Below are 13 crystals that contain zinc, each with its formation energy, elastic constant C13 and elastic constant C44 as calculated with PBE in the unnamed code.

```
crystal               formation energy (eV/atom)  C13 (GPa)  C44 (GPa)
ZnSiN2 (P3m1)                              −0.43         77      72.38
ZnGeP2 (I-42d)                             −0.23         52      62.70
CaZnO2 (P-6m2)                             −2.01         65      61.20
ScZnTlO4 (R3m)                             −1.84         84      42.09
ZnBe3Se3S (R3m)                            −0.80         36      41.39
Zn3TeS2 (I-4m2)                            −0.65         46      36.68
MgZn4S5 (R3m)                              −0.94         39      23.91
ZrZnCu2S4 (I-4)                            −0.80         64      23.44
MgZn2HgTe4 (P-4m2)                         −0.48         31      22.00
Mg3Zn3TeSe3S2 (P31m)                       −0.95         32      16.57
MgZnSe2 (P3m1)                             −0.97         32      16.26
Mg5ZnSe6 (R3)                              −1.16         32      15.40
ZnHgTeS (P-4m2)                            −0.34         39      12.46
```

The formation energy ranges from −2.01 eV/atom for CaZnO2 to −0.23 eV/atom for ZnGeP2. Across these crystals, knowing the formation energy tells little about the elastic constant C44.

Calculations of this kind do not show whether all of these crystals can be made, and some of them exist only on paper.